**Crystals that contain magnesium: elastic constant C33 and shear modulus**

The following table holds calculated elastic constant C33 and shear modulus for 11 crystals that contain magnesium. UPET was used with PET-MAD-S 1.6 for all of them.

```
crystal,structure,C33 (GPa),shear modulus (GPa)
Mg3Hg3Te4Se2,P3m1,70.5,14
MgHgSe2,P-6m2,43.4,14
CaLiMg2,P4/mmm,39.9,15
MgZnSe2,P6_3mc,98.6,22
Mg3Zn3Se2S4,R3,105.2,24
MgBeSe2,P6_3mc,128.9,27
Na2MgZnAs2,P-4m2,80.3,28
K2MgF4,I4/mmm,99.2,31
MgZn2BeS4,R3m,148.7,33
MgH2,rutile,129.2,35
LiMgAlF6,P312,152.8,59
```

The elastic constant C33 ranges from 39.9 GPa for CaLiMg2 to 152.8 GPa for LiMgAlF6. Crystals with a higher elastic constant C33 mostly have a higher shear modulus as well. Not every pair follows the trend. For Mg3Zn3Se2S4, the elastic constant C33 is 105.2 GPa and the shear modulus is 24 GPa. For Na2MgZnAs2, they are 80.3 GPa and 28 GPa. So Mg3Zn3Se2S4 has the higher elastic constant C33 but the lower shear modulus.